Table of calculated surface energy and mean nearest-neighbour distance: films with (11-20) faces that contain copper

We calculate the surface energy and mean nearest-neighbour distance of 13 films with (11-20) faces that contain copper with EAM, using LAMMPS, and collect the values in the table below.

| crystal | crystal structure | film | surface energy (J/m²) | mean nearest-neighbour distance (Å) |
|---|---|---|---|---|
| NiCu(11-20) | R-3m | 8.6 Å | 2.783 | 2.49 |
| CoCuPt(11-20) | P3m1 | 4.0 Å | 2.502 | 2.51 |
| Cu(11-20) | hcp | 6.4 Å | 2.091 | 2.51 |
| TaCo2Cu(11-20) | P3m1 | 4.0 Å | 2.036 | 2.48 |
| CoCu2(11-20) | CdI2 type | 3.7 Å | 1.940 | 2.47 |
| FeCu(11-20) | R-3m | 7.4 Å | 1.703 | 2.50 |
| TiCu(11-20) | WC type | 8.1 Å | 1.663 | 2.66 |
| AlNiCu2(11-20) | P3m1 | 4.0 Å | 1.644 | 2.51 |
| AlCu(11-20) | R-3m | 5.6 Å | 1.427 | 2.56 |
| Al4NiCu2(11-20) | R3m | 4.1 Å | 1.364 | 2.58 |
| Al3Cu4(11-20) | R-3m | 4.0 Å | 1.270 | 2.52 |
| Al2Cu(11-20) | CdI2 type | 7.1 Å | 1.257 | 2.53 |
| Al3Cu(11-20) | R-3m | 4.3 Å | 1.231 | 2.58 |

The table shows a tendency for the mean nearest-neighbour distance to decrease as the surface energy increases. The tendency does not hold between TiCu(11-20) and Al3Cu4(11-20): the surface energy is 1.663 J/m² for TiCu(11-20) and 1.270 J/m² for Al3Cu4(11-20), but the mean nearest-neighbour distance is 2.66 Å for TiCu(11-20) and 2.52 Å for Al3Cu4(11-20), so TiCu(11-20) has the larger mean nearest-neighbour distance. Of all entries, NiCu(11-20) reaches the highest surface energy (2.783 J/m²), while Al3Cu(11-20) shows the lowest (1.231 J/m²).